Below, 17 crystals that contain silicon are listed together with their shear modulus and elastic constant C44, which were obtained from MACE-MPA-0 calculations in MACE 0.3.16.

\begin{tabular}{lrrr}
\hline
crystal & structure & shear modulus (GPa) & C44 (GPa) \\
\hline
WSi2 & I4/mmm & 201.8 & 186 \\
WSiGe & P4mm & 155.7 & 149 \\
VSiO4 & I4\_1md & 128.9 & 139 \\
Ca2TiSiO6 & P4/mmm & 126.3 & 132 \\
SiSn2N4 & spinel & 122.6 & 132 \\
ZrFe6Si6 & P6/mmm & 100.3 & 87 \\
LuTaSi2O8 & I-4m2 & 98.6 & 90 \\
TiCo6SiGe5 & P6mm & 91.2 & 80 \\
Hf3Co3SiGe2 & P-6 & 86.4 & 129 \\
Mg4SiSn3N8 & P3m1 & 57.9 & 59 \\
Pd5Pt3Si4 & P3m1 & 52.7 & 74 \\
Si3Ge5 & P-43m & 43.4 & 55 \\
SiO2 & P3\_121 & 42.5 & 52 \\
Cd4SiGeO8 & I-4 & 15.5 & 34 \\
BaCaAl4Si2Pb2 & P3m1 & 13.9 & 12 \\
SiSnSe4 & I-4 & 9.5 & 14 \\
ZnSiBi2 & P4/mmm & 6.5 & 6 \\
\hline
\end{tabular}

Where the elastic constant C44 is higher, the shear modulus is mostly higher too. Against the trend, a higher elastic constant C44 is found for Hf3Co3SiGe2 than for ZrFe6Si6 (129 GPa and 87 GPa), whereas the shear modulus of Hf3Co3SiGe2 is lower: 86.4 GPa, compared with 100.3 GPa. The lowest shear modulus was calculated for ZnSiBi2 and the highest for WSi2, with values of 6.5 GPa and 201.8 GPa respectively.

No conclusion can be drawn from such calculations as to whether each of these crystals can be made, and some have been described only on paper.